For 13 films with (010) faces, mean nearest-neighbour distance and surface energy were calculated with PET-OMAD-S, using UPET 0.3.1. The results are collected below.

\begin{tabular}{lrrrr}
\hline
crystal & crystal structure & film & mean nearest-neighbour distance (Å) & surface energy (J/m²) \\
\hline
PbTe(010) & NiAs type & 11.6 Å & 3.1415 & 0.305 \\
Al3Ga2(010) & Immm & 10.3 Å & 2.8324 & 0.819 \\
ZrTiS4(010) & P2\_1/m & 3.7 Å & 2.3176 & 0.401 \\
Ta2O5(010) & Cmmm & 19.7 Å & 1.9309 & 0.760 \\
TiSi(010) & Pnma & 3.6 Å & 2.4630 & 2.179 \\
Zr2HfMoC4(010) & Cm & 8.1 Å & 2.1413 & 3.116 \\
Pd2RhIr(010) & C2/m & 4.1 Å & 2.5787 & 2.354 \\
Cd4Se3S(010) & Cm & 4.3 Å & 2.5104 & 0.289 \\
NiPtSi2(010) & Pmc2\_1 & 11.7 Å & 2.3157 & 2.213 \\
AlGa4InAs6(010) & Cm & 12.2 Å & 2.4553 & 0.612 \\
Al3Cu(010) & C2/m & 7.0 Å & 2.5945 & 1.137 \\
SrSnO2(010) & P2\_1/m & 4.4 Å & 2.1227 & 0.271 \\
CsI3(010) & Pnma & 13.6 Å & 3.1265 & 0.050 \\
\hline
\end{tabular}

PbTe(010) has the largest mean nearest-neighbour distance in the table (3.1415 Å), and Ta2O5(010) has the smallest mean nearest-neighbour distance (1.9309 Å). Knowing the surface energy of a crystal in this table says little about its mean nearest-neighbour distance.